This table collects 8 crystals of three elements together with their net spin moment per atom, degree of spin polarisation near the Fermi level and density of states near the Fermi level. The values come from calculations with optB86b-vdW, run in VASP. A different method, PBE, was used earlier to relax the crystal structures. The mean atomic mass is worked out from the formula, not from the calculations.

```
crystal   structure  net moment per atom (μB)  degree of spin polarisation (%)  mean atomic mass (u)  DOS within 0.2 eV of the Fermi level (states/eV per atom)
Al2CoIr      P4/mmm                       0.1                             19.3                  76.3                                                        0.3
FeBC         P6_3mc                       0.9                             27.1                  26.2                                                        0.5
Fe3GeSn         R3m                       1.2                              8.1                  71.8                                                        0.6
CoRuH3         Cmcm                       0.4                             60.6                  32.6                                                        0.7
Fe3CoB2        Fmm2                       1.0                             13.6                  41.3                                                        0.7
FeNi2Rh        Pmm2                       1.2                              9.7                  69.0                                                        1.0
Co4Cu3Ag     I4/mmm                       0.9                             72.0                  66.8                                                        1.1
Co2Pt3Rh     P4/mmm                       0.8                             17.3                 134.3                                                        1.4
```

Averaged over the 4 crystals that contain iron, the net spin moment per atom is 1.1 μB. Over all the others, it is 0.6 μB. Crystals with a larger net spin moment per atom mostly have a lower degree of spin polarisation near the Fermi level. Co4Cu3Ag and Al2CoIr go against this. With 0.9 μB, Co4Cu3Ag has the larger net spin moment per atom (for Al2CoIr it is 0.1 μB), but the degree of spin polarisation near the Fermi level of Co4Cu3Ag, 72.0 %, is higher than that of Al2CoIr, 19.3 %.